The table lists the maximum shift of a host atom, density of states near the Fermi level and outward shift of the neighbours of 8 iridium vacancies, calculated with r2SCAN in VASP 6.6.1.

| crystal | crystal structure | defect | max. shift of a host atom (Å) | DOS within 0.4 eV of the Fermi level (states/eV per atom) | mean outward shift of neighbours (Å) |
|---|---|---|---|---|---|
| Nb3Ir | Pm-3n | Ir vacancy, cell of 31 atoms | 0.0 | 0.77 | 0.014 |
| YIr2 | cubic Laves | Ir vacancy, cell of 23 atoms | 0.1 | 0.68 | 0.012 |
| Ir3W | P6_3/mmc | Ir vacancy, cell of 23 atoms | 0.1 | 0.54 | -0.034 |
| IrO2 | P4_2/mnm | Ir vacancy, cell of 23 atoms | 0.1 | 0.53 | 0.101 |
| Ta2NbIr | Heusler | Ir vacancy, cell of 31 atoms | 0.0 | 0.52 | -0.046 |
| Ir2P | antifluorite | Ir vacancy, cell of 23 atoms | 0.1 | 0.39 | 0.007 |
| TiIr2WO8 | Cmm2 | Ir vacancy (site 2 of 2), cell of 23 atoms | 0.3 | 0.38 | 0.070 |
| LaIrSi3 | I4mm | Ir vacancy, cell of 24 atoms | 0.3 | 0.32 | -0.018 |

The density of states near the Fermi level is highest for the Ir vacancy in Nb3Ir (0.77 states/eV per atom) and lowest for the Ir vacancy in LaIrSi3 (0.32 states/eV per atom). Density of states near the Fermi level and maximum shift of a host atom mostly run opposite: a higher density of states near the Fermi level usually means a smaller maximum shift of a host atom. The Ir vacancy in YIr2 and the Ir vacancy in Ta2NbIr go against this. The Ir vacancy in YIr2 has the higher density of states near the Fermi level (0.68 states/eV per atom against 0.52 states/eV per atom), yet its maximum shift of a host atom is larger: 0.1 Å against 0.0 Å.